Maximum atomic spin moment and gap between filled and empty levels of point defects in crystals that contain hafnium

The table lists maximum atomic spin moment and gap between filled and empty levels for 12 point defects in crystals that contain hafnium. We compute every value with HSE06@PBE, running GPAW. Before these calculations, we relax the crystal structures with a different method, PBE.

```
crystal	crystal structure	defect	max. spin moment of an atom (μB)	gap between filled and empty levels (eV)
Zr3HfO8	I-42m	F interstitial, cell of 25 atoms	0.314	3.09
HfSi2SnO8	Cmm2	N-doped, cell of 24 atoms	0.292	3.06
HfSn3O8	Pmmm	N-doped, cell of 24 atoms	0.296	2.74
HfGeO4	Cmmm	6.25% N	0.256	2.21
Li8HfO6	R-3	16.7% N	0.262	1.92
HfO2	P4_2/nmc	6.25% N, +1% biaxial strain in the (001) plane	0.228	1.75
La2HfWO8	Pc	La vacancy (site 1 of 2), cell of 23 atoms	0.395	1.56
MgHfAl2O6	Imm2	Bi-doped, cell of 40 atoms	0.216	1.10
ZrHfSi2O8	I-4m2	B-doped, cell of 48 atoms	0.128	0.96
HfSnS4	Imma	P-doped, cell of 24 atoms	0.256	0.89
ZrHfO4	Pban	Bi-doped, cell of 24 atoms	0.161	0.82
MgHf2ZnO6	R3	Mg vacancy, cell of 39 atoms	0.201	0.54
```

Of all these crystals, B-doped ZrHfSi2O8 shows the smallest maximum atomic spin moment at 0.128 μB, while the La vacancy in La2HfWO8 reaches 0.395 μB, the largest maximum atomic spin moment here. The table shows a clear tendency. Crystals whose gap between filled and empty levels is larger mostly have a maximum atomic spin moment that is larger too. Take N-doped HfSi2SnO8 and the La vacancy in La2HfWO8. The gap between filled and empty levels of N-doped HfSi2SnO8 is larger, 3.06 eV against 1.56 eV, but its maximum atomic spin moment, 0.292 μB, is smaller than that of the La vacancy in La2HfWO8, 0.395 μB. Averaging the maximum atomic spin moment over the 3 crystals that contain zirconium gives 0.201 μB. Over the remaining crystals it gives 0.267 μB.